### Volume per atom and entropy at 298 K of crystals of three elements

This entry covers 10 crystals of three elements. Their volume per atom and entropy at 298 K were calculated with PET-OMAD-S, using UPET.

```
crystal,structure,volume per atom (Å³),entropy at 298 K (J/(K·mol of atoms))
AlIn3Sb4,I-42m,33.072,42
Ca3PbSe4,Pm-3m,26.224,40
K3Cu3P2,R-3m,22.424,39
Al3GaSb4,Pm,28.976,35
In3AsP2,I-4m2,26.321,35
GaAl3As4,P-4m2,22.866,30
Li2AlAg,F-43m,15.128,27
RuOs3Si4,Im-3m,12.563,26
Be2CdS3,I-4m2,17.198,22
Hf3NbB8,P6/mmm,9.553,15
```

The volume per atom is largest for AlIn3Sb4, with 33.072 Å³. It is smallest for Hf3NbB8, with 9.553 Å³. In this table, the volume per atom tends to be larger where the entropy at 298 K is higher. Ca3PbSe4 has a higher entropy at 298 K than Al3GaSb4, at 40 J/(K·mol of atoms) against 35 J/(K·mol of atoms). Yet its volume per atom is smaller, at 26.224 Å³ against 28.976 Å³.